The table lists the volume per atom and density of 7 crystals of space group I4/mmm, calculated with PBEsol in VASP 6.6.1. The mean atomic mass required no calculation. It was determined from the formula of each crystal.

| crystal | volume per atom (Å³) | mean atomic mass (u) | density (g/cm³) |
|---|---|---|---|
| Sr2HfSe4 | 28.61 | 96 | 5.55 |
| Ni | 10.48 | 59 | 9.30 |
| ZrCo2Si2 | 13.15 | 53 | 6.70 |
| Hf2Si3N5 | 10.15 | 51 | 8.36 |
| Cu4Cl2O | 14.36 | 49 | 5.64 |
| Zr2AlN3 | 10.89 | 42 | 6.39 |
| Al2Ga | 16.47 | 41 | 4.16 |

The largest volume per atom was found for Sr2HfSe4, at 28.61 Å³. The smallest volume per atom belonged to Hf2Si3N5, at 10.15 Å³. As a tendency, the density was lower for crystals with a larger volume per atom.

One exception was Sr2HfSe4: its volume per atom was larger than that of Al2Ga (28.61 Å³ against 16.47 Å³), yet its density was higher (5.55 g/cm³ against 4.16 g/cm³). Although Sr2HfSe4 had the larger volume per atom, it was the denser of the two because its atoms were heavier on average, at 96 u against 41 u for Al2Ga.